## Table of distance to the site's neighbours and change in volume per atom for point defects in crystals that contain antimony

For 12 point defects in crystals that contain antimony, the distance to the site's neighbours and change in volume per atom were calculated with PBE using ABINIT, and the results are collected in the table below.

```
crystal      crystal structure                                            defect  mean distance to neighbours (Å)  change in volume (%)
AlSb                     I-4m2   25% Sn, −1.5% biaxial strain in the (001) plane                           2.9024                  5.09
InSb                  wurtzite                                            25% Pb                           3.0309                  4.82
GaInSb2                   P3m1                                            25% Te                           2.8243                  3.44
In4SbAsP2                  R3m                                            25% Sn                           2.7191                  2.68
In2SbP                   P-4m2                                            25% Sn                           2.7753                  2.06
GaInSbP                   P3m1  25% Si, −2.4% biaxial strain in the (0001) plane                           2.5070                  1.23
AlGa3Sb3P                   Cm                                          16.7% Ge                           2.6622                  1.04
GaSb               zinc blende                                            25% Si                           2.6817                  0.50
Ga8Sb3As2P3                 Pm                        Sn-doped, cell of 32 atoms                           2.6433                 -0.35
AlB2SbP2                  P3m1                        Si-doped, cell of 24 atoms                           2.0556                 -3.52
Al3SbAs2                  P3m1                                          16.7% Be                           2.3809                 -4.39
In2SbAs                   P3m1                                            25% Zn                           2.6227                 -6.68
```

The change in volume per atom and the distance to the site's neighbours broadly move together: crystals with a larger change in volume per atom mostly show a larger distance to the site's neighbours. The tendency does not hold for GaInSbP with 25% Si and GaSb with 25% Si. The change in volume per atom is 1.23 % for GaInSbP with 25% Si and 0.50 % for GaSb with 25% Si, while the distance to the site's neighbours is 2.5070 Å and 2.6817 Å respectively, so the distance to the site's neighbours of GaInSbP with 25% Si is smaller. For the 4 entries that contain aluminium, the mean distance to the site's neighbours comes to 2.5003 Å. For all other entries it is 2.7255 Å. In terms of distance to the site's neighbours, the extremes are InSb with 25% Pb (3.0309 Å) and Si-doped AlB2SbP2 (2.0556 Å).